# Maximum gap near the Fermi level and change in volume per atom of point defects in crystals that contain scandium

Let us work through a set of 6 point defects in crystals that contain scandium. Their maximum gap near the Fermi level and change in volume per atom were calculated with Quantum ESPRESSO at the PBE level and are listed below.

```
crystal     crystal structure                                             defect  max. gap near the Fermi level (eV)  change in volume (%)
Sc3AlN4                  R-3m                         Si-doped, cell of 32 atoms                                0.23                -1.046
Lu3Sc2N5                 R-3m                                              20% O                                0.65                -0.752
YSc2AlN4                 C2/m    12.5% Zr, +1% biaxial strain in the (100) plane                                0.45                 0.128
Y2Sc2Al3N7               R-3m                                            4.76% O                                0.46                 0.221
ScBO3                    R-3c                                            8.33% N                                2.27                 1.159
ScAlN2                   C2/m  11.1% Cd, +1% biaxial strain in the (11-20) plane                                0.97                 1.655
```

Reading down the maximum gap near the Fermi level column, ScBO3 with 8.33% N has the largest value at 2.27 eV, and Si-doped Sc3AlN4 has the smallest at 0.23 eV. Now compare change in volume per atom with maximum gap near the Fermi level. On the whole, the crystals with a larger change in volume per atom are also the ones whose maximum gap near the Fermi level is larger. Compare YSc2AlN4 with 12.5% Zr and Lu3Sc2N5 with 20% O. YSc2AlN4 with 12.5% Zr has the larger change in volume per atom, 0.128 % against -0.752 %. But its maximum gap near the Fermi level, 0.45 eV, is smaller than the 0.65 eV of Lu3Sc2N5 with 20% O.